This table holds calculated minimum direct gap, mean nearest-neighbour distance and minimum optical phonon frequency for 11 crystals of three elements. The method is PBEsol, and the program is the unnamed code.

| crystal | minimum direct gap (eV) | mean nearest-neighbour distance (Å) | min. optical phonon at Γ (cm⁻¹) |
|---|---|---|---|
| LiAsO3 (R-3) | 3.99 | 1.86 | 197.10 |
| Mg2SnO4 (Pbam) | 2.91 | 2.04 | 110.26 |
| MgSiSe3 (R-3) | 1.00 | 2.49 | 100.15 |
| Zr3TiO8 (I-42m) | 3.52 | 1.98 | 98.24 |
| Si2Ge3Sn (I-4m2) | 0.15 | 2.45 | 60.29 |
| CsAs4F13 (I-4) | 5.47 | 1.88 | 37.73 |
| WSnO5 (Pmc2_1) | 1.65 | 1.85 | 37.21 |
| MgCd2Se3 (Cc) | 1.14 | 2.59 | 35.40 |
| Cd8Se3S5 (P3m1) | 0.59 | 2.55 | 18.11 |
| LiScO2 (P6_3/mmc) | 3.78 | 1.85 | -131.07 |
| SnCO4 (C2/m) | 1.40 | 1.52 | -296.64 |

In this table, minimum optical phonon frequency and mean nearest-neighbour distance show no clear relation. Of all entries, LiAsO3 has the highest minimum optical phonon frequency (197.10 cm⁻¹) and SnCO4 the lowest (-296.64 cm⁻¹).

Negative frequencies in the table denote imaginary modes, so the structure is not stable in this form.